For 14 crystals of space group R3, the table reports the density and elastic constant C12. These are calculated values: UPET 0.3.1 was used with PET-OMat-S throughout. Calculations of this kind do not show whether all of these crystals can be made, and some of them exist only on paper.

```
crystal     density (g/cm³)  C12 (GPa)
ZrHfMo4N6               9.5     185.79
ScTi2BiO6               6.2     150.75
VCr3Si4                 5.3     107.82
Li2IrOsO6               8.1      71.80
SiGe                    3.8      43.65
TiCuSn2O6               5.8      93.99
MgTiBi2S6               4.9      47.59
Si11C                   2.4      55.25
Ta3Co3RuGe             12.6     179.25
HfZnFe2O6               6.7     146.55
CrW3Mo2N6              12.4     209.02
Al4Pt3Ir               12.5     140.80
AlGa5Sb3P3              4.5      38.65
ScCrFeCoO6              5.0     145.99
```

Ta3Co3RuGe has the highest density in this set, 12.6 g/cm³, while Si11C has the lowest, 2.4 g/cm³. In most cases, a crystal whose elastic constant C12 is higher also has a density that is higher, although there are exceptions. Compare ScCrFeCoO6 with Li2IrOsO6. Although ScCrFeCoO6 has the higher elastic constant C12 (145.99 GPa, against 71.80 GPa for Li2IrOsO6), its density of 5.0 g/cm³ is lower than the 8.1 g/cm³ of Li2IrOsO6. For the 3 crystals in the table that contain silicon, the density averages 3.8 g/cm³, while the remaining crystals average 8.0 g/cm³.